For 12 crystals that contain cadmium, the effective electron mass and band gap were calculated with LDA using VASP, and the results are collected in the following table.

| crystal | structure | electron mass (mₑ) | band gap (eV) |
|---|---|---|---|
| MgAl4CdO8 | F-43m | 0.36 | 3.752 |
| Zn3CdTe2Se2 | Pm | 0.07 | 0.563 |
| Mg2CdHg2Te5 | I-4m2 | 0.06 | 0.516 |
| CaY4CdSe8 | F-43m | 0.28 | 1.140 |
| CsCdCl3 | cubic perovskite | 0.24 | 1.597 |
| HfCdN2 | P3m1 | 0.24 | 1.292 |
| CdSnO3 | C2/m | 0.14 | 0.524 |
| Mg3Zn2Cd3S8 | Pm | 0.18 | 1.824 |
| Be2Cd2HgTe5 | R3m | 0.08 | 0.534 |
| Zn3BeCd4Te8 | Pm | 0.09 | 0.976 |
| Zn4CdTe5 | I-4m2 | 0.08 | 1.085 |
| Mg5CdTe3S3 | P3m1 | 0.18 | 0.717 |

Among these crystals, the largest band gap belongs to MgAl4CdO8 (3.752 eV) and the smallest band gap to Mg2CdHg2Te5 (0.516 eV). On the whole, a larger band gap goes with a larger effective electron mass in this table.

Compared with CaY4CdSe8, Mg3Zn2Cd3S8 has the larger band gap (1.824 eV against 1.140 eV). Even so, its effective electron mass is smaller: 0.18 mₑ against 0.28 mₑ. A mean band gap of 0.732 eV is found for the 6 crystals that contain tellurium, compared with 1.688 eV for the others.